The table below lists the outward shift of the neighbours, maximum shift of a host atom and maximum gap near the Fermi level of 6 point defects in crystals that contain tin, all calculated with HSE06 in the unnamed plane-wave code.

| crystal | crystal structure | defect | mean outward shift of neighbours (Å) | max. shift of a host atom (Å) | max. gap near the Fermi level (eV) |
|---|---|---|---|---|---|
| Sn3Pb3Te4Se2 | P-1 | Se-on-Sn antisite (site 2 of 2), cell of 36 atoms | 0.07 | 0.4 | 0.492 |
| Mg2SnPbSe4 | Pmm2 | Se vacancy (site 2 of 4), cell of 31 atoms | -0.05 | 0.4 | 0.709 |
| CdSnO3 | R3c | Sn-on-Cd antisite, cell of 40 atoms | 0.12 | 0.1 | 1.565 |
| Si4GeSnC4 | I-4 | Si-on-Sn antisite, cell of 40 atoms | -0.21 | 0.2 | 1.688 |
| CdSiSnO5 | C2/c | Cd vacancy, cell of 47 atoms | 0.06 | 0.2 | 1.855 |
| SiGe4SnN8 | I-4 | Si-on-Ge antisite, cell of 28 atoms | -0.09 | 0.1 | 3.238 |

No other crystal in the table reaches the maximum gap near the Fermi level of the Si-on-Ge antisite in SiGe4SnN8, 3.238 eV, and none falls below that of the Se-on-Sn antisite in Sn3Pb3Te4Se2, 0.492 eV. Where the maximum gap near the Fermi level is larger, the maximum shift of a host atom is usually smaller. The Cd vacancy in CdSiSnO5 and the Sn-on-Cd antisite in CdSnO3 do not fit the pattern. The maximum gap near the Fermi level of the Cd vacancy in CdSiSnO5, 1.855 eV, is larger than that of the Sn-on-Cd antisite in CdSnO3, 1.565 eV, but its maximum shift of a host atom is larger: 0.2 Å versus 0.1 Å. The 3 crystals that contain silicon have a mean maximum gap near the Fermi level of 2.260 eV, against 0.922 eV for the rest.